Worked example with point defects in crystals that contain carbon: maximum gap near the Fermi level, change in volume per atom and distance to the site's neighbours

The table below lists the maximum gap near the Fermi level, change in volume per atom and distance to the site's neighbours of 11 point defects in crystals that contain carbon, all calculated with PBEsol in GPAW.

```
crystal     crystal structure                                                               defect  max. gap near the Fermi level (eV)  change in volume (%)  mean distance to neighbours (Å)
SiC                  wurtzite                  5.56% Sb, −0.75% biaxial strain in the (0001) plane                               1.788                  1.26                            2.055
ZrSiC2                    R3m                                           Nb-doped, cell of 28 atoms                               1.068                 -1.17                            2.043
Al2CS                     R3m                                            N-doped, cell of 28 atoms                               0.977                 -1.64                            1.979
TiSiC2                 P6_3mc                                           In-doped, cell of 32 atoms                               0.958                  2.47                            2.165
SiGe5Sn3C9               P31m                                           In-doped, cell of 36 atoms                               0.934                  0.02                            2.156
SnC                     I-4m2  In-doped, −1.5% biaxial strain in the (001) plane, cell of 32 atoms                               0.803                  0.15                            2.207
K2PtC2                  P-3m1                                                              16.7% B                               0.716                  3.21                            1.415
SiC3                     P3m1                                           In-doped, cell of 36 atoms                               0.639                  2.67                            2.032
Al4C3                    R-3m                                           Hg-doped, cell of 28 atoms                               0.526                  3.32                            2.245
Si7Ge6C                    R3                                           Ga-doped, cell of 28 atoms                               0.361                  0.45                            2.419
GeC               zinc blende                                                              12.5% P                               0.277                  7.47                            2.255
```

Looking down the column, GeC with 12.5% P has the largest change in volume per atom in the table (7.47 %), while N-doped Al2CS has the smallest (-1.64 %). As a general pattern, the maximum gap near the Fermi level tends to be smaller where the change in volume per atom is larger. Some crystals may not follow it. Exceptions do occur, such as SiC with 5.56% Sb compared with In-doped SiGe5Sn3C9. With 1.26 % against 0.02 %, SiC with 5.56% Sb has the larger change in volume per atom, but its maximum gap near the Fermi level (1.788 eV) is larger than that of In-doped SiGe5Sn3C9 (0.934 eV).